Calculated distance to the site's neighbours and change in volume per atom of point defects in crystals that contain arsenic

The distance to the site's neighbours and change in volume per atom of 15 point defects in crystals that contain arsenic were obtained from GFN1-xTB calculations run in tblite, and the results are tabulated here.

| crystal | crystal structure | defect | mean distance to neighbours (Å) | change in volume (%) |
|---|---|---|---|---|
| Al3BAs4 | Amm2 | Ge-doped, cell of 32 atoms | 2.67 | 2.946 |
| In2AsP | R3m | 6.25% Si | 2.33 | -1.396 |
| Al2GaAs3 | P3m1 | Sb-doped, cell of 24 atoms | 2.62 | 1.399 |
| Ga2InAsP2 | I-4m2 | Te-doped, cell of 30 atoms | 2.70 | 2.969 |
| AlAs | I-4m2 | Se-doped, −1% biaxial strain in the (001) plane, cell of 54 atoms | 2.48 | 0.772 |
| Al4GaAs5 | Cm | Cd-doped, cell of 50 atoms | 2.67 | 1.192 |
| Al5GaAs6 | Pmm2 | S-doped, cell of 48 atoms | 2.46 | 0.869 |
| Al3Ga3As4P2 | Cm | 16.7% Hg | 2.69 | 2.257 |
| AlGa2As2P | P3m1 | Te-doped, cell of 24 atoms | 2.75 | 4.526 |
| AlGa3As2P2 | Pm | 8.33% Si, +1.6% biaxial strain in the (001) plane | 2.32 | 0.009 |
| AlGa5As6 | Pm | Si-doped, cell of 24 atoms | 2.38 | 0.313 |
| AlGa2As3 | Cm | Mg-doped, cell of 24 atoms | 2.50 | 0.588 |
| AlGaAsP | Pmm2 | 25% Se | 2.55 | 4.997 |
| Al2Ga3SbAs4 | R3m | Si-doped, cell of 30 atoms | 2.37 | -0.285 |
| Al4AsP3 | Amm2 | 6.25% Pb | 2.76 | 2.787 |

In most cases, a larger change in volume per atom went with a larger distance to the site's neighbours. The tendency did not hold for AlGaAsP with 25% Se and Al3Ga3As4P2 with 16.7% Hg. AlGaAsP with 25% Se had a change in volume per atom of 4.997 % and a distance to the site's neighbours of 2.55 Å, while Al3Ga3As4P2 with 16.7% Hg had 2.257 % and 2.69 Å, so the larger change in volume per atom came with the smaller distance to the site's neighbours.